We calculated the work function, band gap and surface energy of 10 films that contain lithium with PBE in VASP. The table collects the results.

```
crystal,crystal structure,film,work function (eV),band gap (eV),surface energy (J/m²)
LiGa2Ru(110),Heusler,6.4 Å,4.3,0.0,1.027
Li5Al4(11-20),P-3m1,4.5 Å,3.0,0.0,0.710
LiZn(111),Fd-3m,17.8 Å,2.8,0.0,0.682
Li3ZnSn(11-20),R3m,6.8 Å,3.9,0.0,0.641
LiGe(110),I4_1/a,10.5 Å,3.7,0.0,0.534
CaLiMg2(110),P4/mmm,5.1 Å,2.8,0.0,0.519
LiSn(110),P2/m,10.8 Å,3.8,0.0,0.432
Li2SnPb(110),Heusler,5.0 Å,3.3,0.0,0.416
LiO2(001),Pnnm,6.6 Å,4.9,0.0,0.362
NaLiGaH2(110),I4mm,6.4 Å,3.4,0.0,0.172
```

The surface energy and the work function show no clear relation in this table. Among these crystals, LiGa2Ru(110) has the highest surface energy, at 1.027 J/m², and NaLiGaH2(110) the lowest surface energy, at 0.172 J/m².